Maximum zone-centre phonon frequency without LO shift and mean nearest-neighbour distance for a set of crystals that contain germanium

Below are maximum zone-centre phonon frequency without LO shift and mean nearest-neighbour distance of 10 crystals that contain germanium. They come from PET-OMat-S calculations run in UPET 0.3.1.

| crystal | max. phonon at Γ, no LO shift (cm⁻¹) | mean nearest-neighbour distance (Å) |
|---|---|---|
| SiGe5 (P3m1) | 378.6 | 2.457 |
| Hf3GeSnC3 (P3m1) | 676.5 | 2.221 |
| TaSi5Ge3C3 (Pm) | 788.1 | 2.065 |
| SiGe (Pmma) | 468.8 | 2.406 |
| Ge5SnN8 (R-3m) | 762.9 | 1.964 |
| ZrSi2GeO8 (P3m1) | 1183.4 | 1.667 |
| Hf3Ge3N8 (R3) | 819.2 | 1.909 |
| Si4GeSn (Imm2) | 450.6 | 2.442 |
| GeSn2Pb (I2_12_12_1) | 191.3 | 2.785 |
| CoGeSnO4 (Pm) | 718.3 | 1.932 |

As a tendency, a higher maximum zone-centre phonon frequency without LO shift goes with a smaller mean nearest-neighbour distance. TaSi5Ge3C3 and CoGeSnO4 go against the tendency. The maximum zone-centre phonon frequency without LO shift is higher for TaSi5Ge3C3, at 788.1 cm⁻¹ against 718.3 cm⁻¹. Its mean nearest-neighbour distance is still larger, at 2.065 Å against 1.932 Å. ZrSi2GeO8 has the highest maximum zone-centre phonon frequency without LO shift in the table, at 1183.4 cm⁻¹. GeSn2Pb has the lowest, at 191.3 cm⁻¹.